# A table of calculated transverse speed of sound and elastic constant C44 for crystals of space group P4/mmm

The table lists the transverse speed of sound and elastic constant C44 of 7 crystals of space group P4/mmm, calculated with SevenNet-l3i5+D3(BJ) in SevenNet.

```
crystal,transverse speed of sound (km/s),C44 (GPa)
BaCaSn2O6,3.714,70
RbHf2AlS6,2.688,18
NaSn2BiO6,3.184,58
LaAl2BiO6,3.865,143
Ca2TiSiO6,5.449,124
Sr2NbAlO6,4.342,99
RbNaTa2O6,3.781,69
```

The elastic constant C44 ranged from 18 GPa for RbHf2AlS6 to 143 GPa for LaAl2BiO6. A higher elastic constant C44 was, as a rule, accompanied by a higher transverse speed of sound. The tendency did not hold for BaCaSn2O6 compared with RbNaTa2O6: with a higher elastic constant C44 (70 GPa against 69 GPa), BaCaSn2O6 had a lower transverse speed of sound, 3.714 km/s against 3.781 km/s.